Here we look at 11 sheets that contain oxygen. Their band gap, electron affinity, energy above the bulk and ionisation energy were calculated with r2SCAN+D3(BJ) in VASP and are given in the table.

```
crystal       form  band gap (eV)  electron affinity (eV)  energy above the bulk (J/m²)  ionisation energy (eV)
V2O5      2 layers           2.29                    6.89                           0.5                    9.18
VMoO5     2 layers           0.65                    5.79                           0.7                    6.44
PtO2      2 layers           1.81                    5.46                           0.5                    7.27
AgNO2     2 layers           1.16                    5.46                           0.6                    6.62
BiIO      2 layers           1.92                    4.66                           0.3                    6.58
AsPO4     2 layers           4.73                    4.42                           1.0                    9.14
Au2SO4    4 layers           1.44                    4.32                           0.4                    5.77
As2O3     2 layers           4.19                    2.03                           0.2                    6.22
ZnCdH4O4  2 layers           2.74                    1.52                           0.6                    4.26
AlHO2     4 layers           5.20                    0.69                           1.1                    5.89
LiHO      5 layers           4.59                    0.58                           0.5                    5.17
```

Crystals with a higher ionisation energy mostly have a larger electron affinity as well. AsPO4 and VMoO5 go against this. Although AsPO4 has the higher ionisation energy of the two, 9.14 eV against 6.44 eV, its electron affinity is smaller, 4.42 eV against 5.79 eV. Among the crystals that contain hydrogen, 3 in all, the mean electron affinity is 0.93 eV, while the remaining crystals average 4.88 eV.